## Calculated density, volume per atom and minimum direct gap for crystals that contain silicon

The table contains 13 crystals that contain silicon together with their density, volume per atom and minimum direct gap, which were calculated with PBE in GPAW.

```
crystal	structure	density (g/cm³)	volume per atom (Å³)	minimum direct gap (eV)
PtSiS	P2_13	8.51	16.6	1.53
HfSi2N4	I-42d	6.47	10.7	3.26
ZrSi4GeN8	F-43m	4.76	9.7	2.91
SiGe4	C2/m	4.57	23.2	0.27
Si3Ge	Pm	3.06	21.3	0.66
Si3C3N8	R3	3.04	9.1	2.01
Si5Sn	Cmc2_1	2.96	24.2	0.37
Si11Sn	Pmm2	2.74	21.6	0.32
Si7Ge	P-4m2	2.67	20.9	0.69
HfSiGeS6	P2	2.65	32.9	1.48
SiGeO4	Cm	2.38	19.1	4.35
TiSi3O8	P3	2.01	18.0	4.31
SiC3O8	P3m1	1.70	15.6	2.12
```

Crystals with a larger volume per atom tended to have a smaller minimum direct gap. SiGeO4 and Si3C3N8 went against this. With 19.1 Å³, SiGeO4 had a larger volume per atom than Si3C3N8, which had 9.1 Å³. Even so, the minimum direct gap of SiGeO4, 4.35 eV, was larger than that of Si3C3N8, 2.01 eV. The 3 crystals that contain nitrogen had a mean volume per atom of 9.8 Å³, while the mean for the remaining crystals was 21.3 Å³. Of all the crystals in the table, HfSiGeS6 had the largest volume per atom (32.9 Å³), and Si3C3N8 had the smallest volume per atom (9.1 Å³).